For 9 films with (110) faces I computed the ionisation energy, electron affinity and minimum direct gap with PW91 in PySCF 2.15.1, and the results are collected in the table below. The geometries used here come from an earlier relaxation with PBEsol.

```
crystal	crystal structure	film	ionisation energy (eV)	electron affinity (eV)	minimum direct gap (eV)
SnS(110)	rock salt	12.2 Å	4.397	3.808	0.662
HgTe(110)	zinc blende	4.6 Å	4.958	3.559	1.399
ZnSnAs2(110)	I-42d	4.1 Å	5.035	4.085	1.256
AgCl(110)	rock salt	21.2 Å	5.495	4.610	0.975
AlP(110)	zinc blende	13.6 Å	5.784	4.710	1.399
Cd2SeS(110)	–	9 Å, S at the surface	5.819	4.356	1.463
CdS(110)	zinc blende	6.2 Å	5.893	4.041	1.852
AlAgS2(110)	I-42d	4.0 Å	6.461	3.738	3.038
BN(110)	zinc blende	5.1 Å	6.620	3.984	3.369
```

Of all the entries, BN(110) shows the largest minimum direct gap (3.369 eV) and SnS(110) the smallest (0.662 eV). There is a general tendency for the minimum direct gap to be larger where the ionisation energy is higher, with some exceptions. This does not hold for AgCl(110) and HgTe(110): the ionisation energy of AgCl(110) is higher (5.495 eV compared with 4.958 eV), but its minimum direct gap is smaller, 0.975 eV against 1.399 eV.